### Crystals of the CdI2 type: Debye temperature, elastic constant C11 and Fermi velocity

Below are 7 crystals of the CdI2 type. For each one the table gives the Debye temperature, elastic constant C11 and Fermi velocity, as calculated with PBEsol in VASP.

| crystal | elastic Debye temperature (K) | C11 (GPa) | mean Fermi velocity (×10⁵ m/s) |
|---|---|---|---|
| Al2Cd | 229.8 | 109.07 | 12.2 |
| In2Cu | 176.5 | 70.79 | 11.2 |
| Ga2Cu | 285.8 | 111.78 | 10.9 |
| SrSi2 | 370.2 | 130.55 | 6.2 |
| BaGe2 | 253.1 | 92.41 | 4.4 |
| Cu2Ir | 374.8 | 421.46 | 4.2 |
| Ag2O | 246.8 | 149.43 | 3.8 |

There is a general tendency for the Fermi velocity to be lower in crystals whose elastic constant C11 is higher. Exceptions exist. Take Ga2Cu: its elastic constant C11, 111.78 GPa, is higher than that of BaGe2, 92.41 GPa. Yet its Fermi velocity, 10.9 ×10⁵ m/s, is higher than that of BaGe2, 4.4 ×10⁵ m/s. Of all entries, Al2Cd has the highest Fermi velocity at 12.2 ×10⁵ m/s, and Ag2O has the lowest Fermi velocity at 3.8 ×10⁵ m/s.